Calculated band gap and mean nearest-neighbour distance for crystals of space group R3c

This table contains calculated values of the band gap and mean nearest-neighbour distance for 8 crystals of space group R3c. The calculations were made with WC in GPAW. Mean atomic masses are taken from the chemical formula and are not results of the calculations.

| crystal | mean atomic mass (u) | band gap (eV) | mean nearest-neighbour distance (Å) |
|---|---|---|---|
| ScAlO3 | 23.99 | 4.7 | 1.916 |
| AlGaO3 | 28.94 | 3.7 | 1.894 |
| ScGaO3 | 32.54 | 3.8 | 1.984 |
| ZnGeO3 | 37.20 | 1.6 | 1.905 |
| AlInS3 | 47.60 | 1.6 | 2.421 |
| NaTaO3 | 50.39 | 2.7 | 2.051 |
| HfZnO3 | 58.37 | 3.5 | 2.002 |
| SiPbS3 | 66.29 | 1.3 | 2.220 |

AlInS3 has the largest mean nearest-neighbour distance of the table, 2.421 Å, and AlGaO3 the smallest, 1.894 Å. Where the mean atomic mass is higher, the mean nearest-neighbour distance is usually larger too. HfZnO3 does not follow this tendency. Compared with AlInS3, it has the higher mean atomic mass (58.37 u against 47.60 u), but the smaller mean nearest-neighbour distance (2.002 Å against 2.421 Å).